# Calculated effective electron mass, density and band gap of crystals that contain scandium

We calculated the effective electron mass, density and band gap of 10 crystals that contain scandium with PBEsol, running the unnamed code, and the values are set out in the table below.

| crystal | electron mass (mₑ) | density (g/cm³) | band gap (eV) |
|---|---|---|---|
| LiScO2 (P6_3/mmc) | 0.57 | 2.825 | 3.776 |
| Sc4InBP6 (P3m1) | 0.71 | 3.153 | 0.358 |
| Sc3Al3Ga2B4N12 (P3) | 0.72 | 4.020 | 1.845 |
| ScAlInAs3 (Imm2) | 0.15 | 4.349 | 0.896 |
| ScGaO3 (C2/m) | 0.43 | 4.611 | 3.458 |
| ScAlGa2O6 (P-6m2) | 0.28 | 4.829 | 2.567 |
| ScAl2Cu3O6 (C2/m) | 0.68 | 4.969 | 2.111 |
| YScGa2O6 (R3) | 0.39 | 5.476 | 3.511 |
| LaLuSc2O6 (R32) | 0.66 | 6.614 | 3.758 |
| LaLuSc2O6 (I-42m) | 1.22 | 6.695 | 3.406 |

Of all the crystals listed, LaLuSc2O6 (I-42m) had the largest effective electron mass and ScAlInAs3 the smallest. No clear relation between the effective electron mass and the band gap appeared in this table.